Listed below are 7 point defects in crystals that contain magnesium. Their change in volume per atom, distance to the site's neighbours and substitution energy were calculated in UPET 0.3.1 with PET-OMat-S.

| crystal | crystal structure | defect | change in volume (%) | mean distance to neighbours (Å) | substitution energy (eV) |
|---|---|---|---|---|---|
| LaMgGa | P-62m | Sn-doped, cell of 27 atoms | 0.17 | 3.316 | -0.59 |
| Mg3Sc2Ru | P4/mmm | Cd-doped, cell of 54 atoms | -0.26 | 3.153 | -0.30 |
| Mg6GaCu | Amm2 | Mn-doped, cell of 32 atoms | -1.43 | 2.930 | 0.53 |
| MgCdSeS | P3m1 | Li-doped, cell of 36 atoms | -1.02 | 2.516 | -0.59 |
| Mg2SnO4 | Imma | In-doped, cell of 28 atoms | 1.00 | 2.188 | 2.17 |
| Mg2Zn3O5 | R-3m | Cu-doped, cell of 40 atoms | -0.09 | 2.167 | 1.91 |
| Mg3WN4 | Pmn2_1 | V-doped, cell of 32 atoms | -1.11 | 1.832 | 0.84 |

Distance to the site's neighbours tends to fall as substitution energy rises in this table. An exception is In-doped Mg2SnO4: its substitution energy is higher than that of V-doped Mg3WN4 (2.17 eV against 0.84 eV), yet its distance to the site's neighbours is larger (2.188 Å against 1.832 Å).

All defects are neutral. Energies assume exchange of atoms with the pure elements.